Band gap, mean nearest-neighbour distance and surface energy results for films that contain scandium

The following band gap, mean nearest-neighbour distance and surface energy values were obtained from VASP calculations with PBE. The set comprised 13 films that contain scandium.

| crystal | crystal structure | film | band gap (eV) | mean nearest-neighbour distance (Å) | surface energy (J/m²) |
|---|---|---|---|---|---|
| YScO3(11-20) | P3m1 | 5.3 Å | 2.725 | 2.049 | 1.31 |
| ScGaO3(001) | C2/m | 17.6 Å | 2.484 | 1.898 | 1.39 |
| ScAlN2(010) | Cm | 5.1 Å | 1.949 | 1.895 | 1.67 |
| ScInO3(10-10) | P6_3/mmc | 9.0 Å | 1.431 | 2.080 | 1.02 |
| Sc3AlInN5(010) | Imm2 | 6.8 Å | 1.222 | 2.182 | 0.97 |
| Sc3AlN4(11-20) | R-3m | 6.3 Å | 1.162 | 2.007 | 2.33 |
| Sc3Al2N5(010) | Immm | 4.4 Å | 1.081 | 2.086 | 0.92 |
| Sc5AlN6(100) | C2/m | 6.7 Å | 0.470 | 2.145 | 1.05 |
| YScIn2N4(010) | C2/m | 8.4 Å | 0.000 | 2.233 | 1.89 |
| Sc2Co(101) | I4/mcm | 6.3 Å | 0.000 | 2.511 | 1.32 |
| LuScP2(110) | P4/mmm | 8.2 Å | 0.000 | 2.669 | 0.75 |
| YSc2N3(10-10) | P-3m1 | 5.7 Å | 0.000 | 2.034 | 2.85 |
| ScCoSi(010) | Pnma | 8.0 Å | 0.000 | 2.374 | 2.07 |

As a rule, where the band gap was larger, the mean nearest-neighbour distance was smaller. Against the tendency, Sc3AlInN5(010) shows a larger band gap than YSc2N3(10-10) (1.222 eV vs. 0.000 eV), while its mean nearest-neighbour distance is larger (2.182 Å vs. 2.034 Å).